# Summary of band gap and ionisation energy for films with (010) faces

Listed below are 12 films with (010) faces together with their band gap and ionisation energy. Each value comes from a calculation with HSE06@PBE in GPAW. Before these calculations, the structures were relaxed with PBEsol.

| crystal | crystal structure | film | band gap (eV) | ionisation energy (eV) |
|---|---|---|---|---|
| TaAlO4(010) | Pbcn | 5.6 Å | 6.3 | 8.8 |
| Si3Ge(010) | Pmn2_1 | 7.8 Å, H-capped | 1.8 | 5.1 |
| SiO2(010) | Pna2_1 | 14.1 Å | 5.7 | 9.4 |
| NbNO(010) | P2_1/c | 5.0 Å | 2.0 | 4.0 |
| InBiS3(010) | P2_1/m | 5.8 Å | 2.0 | 5.9 |
| CaF2(010) | Pnma | 3.6 Å | 9.7 | 11.0 |
| GaIn2P3(010) | Imm2 | 12.1 Å | 1.9 | 5.5 |
| PtI2(010) | P2_1/c | 12.8 Å | 1.0 | 6.0 |
| GaInN2(010) | Pmc2_1 | 17.5 Å | 1.4 | 5.9 |
| AlIn2As3(010) | Imm2 | 12.6 Å | 1.6 | 5.3 |
| ZrHfO4(010) | Pmmn | 7.2 Å | 5.4 | 7.1 |
| Hf3Sn3S4O8(010) | – | 7 Å, S at the surface | 2.2 | 7.3 |

The ionisation energy and the band gap mostly move in the same direction. A crystal with a higher ionisation energy usually also has a larger band gap. One exception: PtI2(010) has a higher ionisation energy than NbNO(010) (6.0 eV against 4.0 eV), while the band gap of PtI2(010) is smaller (1.0 eV against 2.0 eV).